The following values of Fermi velocities were calculated for 9 crystals that contain nitrogen with LDA, using GPAW 26.7.0. All structures were relaxed with PBEsol before these calculations. The mean atomic mass is not a calculated result but follows from the formula.

| crystal | structure | mean atomic mass (u) | mean Fermi velocity (×10⁵ m/s) |
|---|---|---|---|
| V3N | P-6m2 | 41.7 | 2.31 |
| Na2AgN | P4/mmm | 42.0 | 2.36 |
| CdN2 | P6/mmm | 46.8 | 3.55 |
| AlWN2 | R-3m | 59.7 | 6.86 |
| HfTiN2 | P4/mmm | 63.6 | 7.61 |
| HfVCN | R3m | 63.9 | 4.05 |
| TaCrN2 | I4mm | 65.2 | 3.04 |
| ZrHfN2 | P4/mmm | 74.4 | 10.49 |
| TaNbCN | R3m | 75.0 | 7.73 |

- The Fermi velocity ranges from 2.31 ×10⁵ m/s for V3N to 10.49 ×10⁵ m/s for ZrHfN2.
- In most cases, a higher mean atomic mass goes with a higher Fermi velocity.
- The tendency does not hold for TaCrN2 and AlWN2. The mean atomic mass of TaCrN2 is higher, 65.2 u against 59.7 u, but its Fermi velocity, 3.04 ×10⁵ m/s, is lower than that of AlWN2, 6.86 ×10⁵ m/s.